### Calculated isotopically pure lattice thermal conductivity at 300 K, shear modulus and formation energy of crystals that contain aluminium

For 6 crystals that contain aluminium, the isotopically pure lattice thermal conductivity at 300 K, shear modulus and formation energy were calculated with PET-OMAD-S using UPET. The results are tabulated below.

| crystal | structure | lattice thermal conductivity at 300 K, single isotopes (W/(m K)) | shear modulus (GPa) | formation energy (eV/atom) |
|---|---|---|---|---|
| AlGa3InSb5 | R3m | 11.01 | 24.64 | -0.1006 |
| AlIn3P4 | P-43m | 31.19 | 31.90 | -0.2866 |
| Al2Ga4As3P3 | P3m1 | 29.67 | 39.35 | -0.3833 |
| AlAs | wurtzite | 57.15 | 35.32 | -0.4281 |
| AlN | R3m | 216.41 | 115.61 | -1.4810 |
| YScAl2N4 | R-3m | 8.99 | 125.16 | -1.5126 |

In general, the shear modulus was lower where the formation energy was higher. Against this, Al2Ga4As3P3 had a higher formation energy than AlAs (-0.3833 eV/atom and -0.4281 eV/atom), while its shear modulus was higher (39.35 GPa and 35.32 GPa).